### Calculated mean nearest-neighbour distance, transverse speed of sound and minimum optical phonon frequency for crystals that contain mercury

This entry records mean nearest-neighbour distance, transverse speed of sound and minimum optical phonon frequency of 11 crystals that contain mercury. The values were calculated with Stillinger-Weber, using LAMMPS.

```
crystal      structure  mean nearest-neighbour distance (Å)  transverse speed of sound (km/s)  min. optical phonon at Γ (cm⁻¹)
Hg5Se2S3         I-4m2                               2.5674                             1.655                            38.98
Hg6SeS5           P3m1                               2.5423                             1.724                            25.41
Cd2HgTe2Se        Imm2                               2.7227                             1.738                            54.88
Zn6HgTe7           R3m                               2.6487                             1.770                            21.05
Cd4HgTe3Se2        R3m                               2.6934                             1.860                            29.42
HgCdSe2           P3m1                               2.6234                             1.875                            58.80
Zn7HgTe7Se          Pm                               2.6102                             1.908                            36.92
CdHg4S5           P3m1                               2.5333                             1.955                            17.89
Zn2HgS3          I-4m2                               2.3820                             1.986                            67.69
Cd4HgSe5        P6_3mc                               2.6207                             2.132                            18.75
ZnHgS2          P6_3mc                               2.3876                             2.140                            38.93
```

Across these crystals, the minimum optical phonon frequency showed no clear dependence on the transverse speed of sound.